Computed values of the transverse speed of sound, formation energy and Young's modulus are given for 9 crystals of space group Cm. We used PET-OMAD-S within UPET.

| crystal | transverse speed of sound (km/s) | formation energy (eV/atom) | Young's modulus (GPa) |
|---|---|---|---|
| K3NaAg8S6 | 1.36 | -0.47 | 26.2 |
| Ga3InBi2SbP | 1.79 | -0.03 | 53.8 |
| AlGaIn4Sb2P4 | 2.43 | -0.20 | 74.2 |
| Si4Ge5Sn | 2.95 | 0.04 | 97.1 |
| Si5Ge5PbC | 2.97 | 0.17 | 108.7 |
| ScAlInN3 | 3.41 | -1.05 | 148.1 |
| Zr2TaNbN4 | 3.94 | -1.64 | 377.4 |
| Sc3AlGaIn3N8 | 4.12 | -0.85 | 277.0 |
| TaSi3C4 | 4.34 | 0.32 | 292.2 |

TaSi3C4 has the highest formation energy in the table, at 0.32 eV/atom. Zr2TaNbN4 has the lowest, at -1.64 eV/atom. The formation energy and the Young's modulus show no clear relation in this table. The 3 crystals that contain nitrogen have a mean formation energy of -1.18 eV/atom. The remaining crystals average -0.03 eV/atom.